### Calculated band gap and effective electron mass for crystals that contain nitrogen

We ran AM05 calculations in SIESTA for 9 crystals that contain nitrogen. The table shows the resulting band gap and effective electron mass. Structure relaxation was done separately, with r2SCAN. The column for mean atomic mass comes from the formula alone.

```
crystal            mean atomic mass (u)  band gap (eV)  electron mass (mₑ)
YScGaN3 (Imm2)                    40.93            0.8                0.34
HfZnN2 (I4_1/amd)                 67.97            1.0                0.37
YScInN3 (Imm2)                    48.45            1.1                0.38
AlGaB2N4 (R3m)                    21.79            2.6                0.41
YScBN3 (Imm2)                     31.12            0.8                0.44
Hf3Si3N8 (C2)                     52.27            1.7                0.66
BaHfN2O8 (P-3m1)                  39.32            3.0                0.68
AlB2N3 (Cmc2_1)                   15.10            4.3                0.88
Zr3N2O3 (Cmc2_1)                  43.71            2.7                1.17
```

In this table, effective electron mass and band gap tend to rise together. YScBN3 breaks the pattern when set beside YScInN3. Its effective electron mass is larger (0.44 mₑ against 0.38 mₑ). Its band gap, however, is smaller (0.8 eV against 1.1 eV). Zr3N2O3 has the largest effective electron mass here (1.17 mₑ). YScGaN3 has the smallest (0.34 mₑ).